We look at 9 crystals that contain aluminium. The table gives their formation energy, density and volume per atom. The values were calculated in UPET 0.3.1 with PET-OMat-S.

| crystal | structure | formation energy (eV/atom) | density (g/cm³) | volume per atom (Å³) |
|---|---|---|---|---|
| Y3Sc3AlN7 | R3m | −1.688 | 5.021 | 12.44 |
| YSc3Al2N6 | Pmm2 | −1.544 | 4.478 | 11.18 |
| ScAl2In3N6 | Cm | −0.679 | 5.260 | 13.88 |
| Mn4Al4CoNi3Si4 | P-43m | −0.420 | 6.209 | 11.28 |
| NbAl2Co | P4/mmm | −0.308 | 5.855 | 14.59 |
| Al5Co3Rh2 | P-6m2 | 0.012 | 6.109 | 14.07 |
| Al2InB3SbAs5 | Cm | 0.091 | 4.761 | 20.27 |
| Al5GaIn2 | Fmmm | 0.121 | 4.553 | 19.80 |
| HfAlW | P-6m2 | 0.176 | 12.040 | 17.90 |

Al2InB3SbAs5 has the largest volume per atom in the table, 20.27 Å³. The smallest volume per atom belongs to YSc3Al2N6, with 11.18 Å³. Sort the crystals by volume per atom. The formation energy then mostly grows as well. So a larger volume per atom tends to mean a higher formation energy.

Not every pair follows the trend. Take Al2InB3SbAs5 and HfAlW, with a volume per atom of 20.27 Å³ and 17.90 Å³. The formation energy values are 0.091 eV/atom and 0.176 eV/atom. So the formation energy of Al2InB3SbAs5 is lower, against the trend. The mean volume per atom is 17.98 Å³ for the 3 crystals that contain indium. For the others it is 13.58 Å³. YSc3Al2N6 and Mn4Al4CoNi3Si4 have nearly the same volume per atom, 11.18 Å³ and 11.28 Å³. Their formation energy differs clearly: −1.544 eV/atom against −0.420 eV/atom.